## Calculated gap between filled and empty levels and outward shift of the neighbours for point defects in crystals that contain gallium

All 12 point defects in crystals that contain gallium in the table were calculated in VASP 6.6.1 with PBE+D3(BJ), and the gap between filled and empty levels and outward shift of the neighbours given are the resulting values.

```
crystal,crystal structure,defect,gap between filled and empty levels (eV),mean outward shift of neighbours (Å)
GaIn3Se4,P3m1,"In vacancy (site 3 of 3), cell of 31 atoms",0.000,-0.771
GaIn3TeSe3,P3m1,"In vacancy (site 1 of 3), cell of 31 atoms",0.000,-0.738
Ga3InTe4,P3m1,"Ga vacancy (site 2 of 3), cell of 31 atoms",0.000,-0.509
Ga3InSe4,P3m1,"Ga vacancy (site 1 of 3), cell of 31 atoms",0.000,-0.437
GaInSe2,P-6m2,"Se vacancy (next to 3 In), cell of 31 atoms",0.341,-0.278
Ga3InSeS3,P3m1,"Se vacancy, cell of 31 atoms",0.402,-0.214
GaIn3Se3S,P3m1,"In-on-Se antisite (site 1 of 3), cell of 32 atoms",0.000,-0.099
GaIn3Te2Se2,P3m1,"Te-on-Se antisite (site 2 of 2), cell of 32 atoms",0.114,0.073
Ga2In2TeSeS2,P31m,"Te-on-In antisite (next to 1 In, 2 Se and 1 Te), cell of 24 atoms",0.000,0.094
GaTlSe2,P-6m2,"Tl-on-Ga antisite, cell of 32 atoms",0.000,0.190
GaInS2,R3m,"In vacancy, cell of 27 atoms",0.000,0.214
Ga6In2Se5S3,P3m1,"In-on-S antisite (site 2 of 3), cell of 48 atoms",0.000,0.255
```

The outward shift of the neighbours is largest for the In-on-S antisite in Ga6In2Se5S3 and smallest for the In vacancy in GaIn3Se4, at 0.255 Å and −0.771 Å respectively. The table shows no clear relationship between the gap between filled and empty levels and the outward shift of the neighbours. Of the crystals in the table, 5 contain sulfur. Their mean outward shift of the neighbours is 0.050 Å, while that of the others is −0.353 Å.